For 14 crystals that contain arsenic, the effective electron mass and band gap were calculated with PBE in VASP. The values are given below. Prior to these calculations, all structures had been relaxed with PBEsol. Mean atomic masses are taken from the formulas, not from the calculations.

| crystal | electron mass (mₑ) | band gap (eV) | mean atomic mass (u) |
|---|---|---|---|
| Al2InAsP2 (P3m1) | 0.347 | 1.406 | 50.94 |
| AlGaIn4As4P2 (P1) | 0.036 | 0.432 | 76.47 |
| Al2AsPO8 (I-4) | 0.699 | 4.664 | 23.99 |
| LiCr4AsO8 (I-4m2) | 0.904 | 0.877 | 29.85 |
| Al2Ga3InAs2N4 (P1) | 0.127 | 1.281 | 48.65 |
| Al2Ga2BiAs3 (Fmm2) | 0.028 | 0.323 | 78.39 |
| AlGa7As5P3 (Cm) | 0.084 | 0.974 | 61.41 |
| Si2As2O (Cmc2_1) | 0.388 | 1.055 | 44.40 |
| Al6SbAs3P2 (Cm) | 0.331 | 0.844 | 47.53 |
| Ca4SbAsO (I4mm) | 0.237 | 1.071 | 53.28 |
| Al3GaIn4As8 (I-4m2) | 0.040 | 0.438 | 75.58 |
| Al2Ga3InAsN5 (P3) | 0.166 | 1.373 | 43.58 |
| In6AsP5 (P3m1) | 0.036 | 0.356 | 76.56 |
| LiAsP3HO10 (C2) | 0.853 | 4.518 | 20.99 |

Effective electron mass: maximum for LiCr4AsO8 (0.904 mₑ), minimum for Al2Ga2BiAs3 (0.028 mₑ). Crystals with a higher mean atomic mass mostly have a smaller effective electron mass. An exception is Al2InAsP2: its mean atomic mass is higher than that of Al2Ga3InAsN5 (50.94 u against 43.58 u), yet its effective electron mass is larger (0.347 mₑ against 0.166 mₑ). Averaged over the 5 crystals that contain oxygen, the effective electron mass is 0.616 mₑ. Over the remaining crystals it is 0.133 mₑ.